We calculated the density, formation energy, density of states near the Fermi level and volume per atom of 7 crystals that contain hafnium with r2SCAN, using the unnamed plane-wave code, and collect the results here.

\begin{tabular}{lrrrrr}
\hline
crystal & structure & density (g/cm³) & formation energy (eV/atom) & DOS within 0.2 eV of the Fermi level (states/eV per atom) & volume per atom (Å³) \\
\hline
Zr3HfC4 & P4/mmm & 8.0 & -1.08 & 0.1 & 12.93 \\
HfTa2Si6 & C222 & 8.8 & -0.47 & 0.2 & 14.87 \\
Hf2NbO6 & P-3m1 & 9.5 & -3.31 & 0.7 & 10.62 \\
Hf2TaNbC4 & Pmmm & 11.0 & 0.02 & 0.4 & 12.83 \\
ZrHf2TaN4 & I-4m2 & 12.4 & -1.67 & 0.3 & 11.44 \\
HfReSi & P-62m & 13.9 & -0.84 & 0.2 & 15.66 \\
HfTa3CN3 & Pm-3m & 14.7 & -1.15 & 0.4 & 10.96 \\
\hline
\end{tabular}

In this table, HfReSi has the largest volume per atom, at 15.66 Å³, and Hf2NbO6 the smallest, at 10.62 Å³. As a rule, the volume per atom is smaller where the density of states near the Fermi level is higher, with some exceptions. One exception is HfReSi, with a density of states near the Fermi level of 0.2 states/eV per atom and a volume per atom of 15.66 Å³, compared with Zr3HfC4, with a density of states near the Fermi level of 0.1 states/eV per atom and a volume per atom of 12.93 Å³. Its density of states near the Fermi level is higher, but its volume per atom is larger.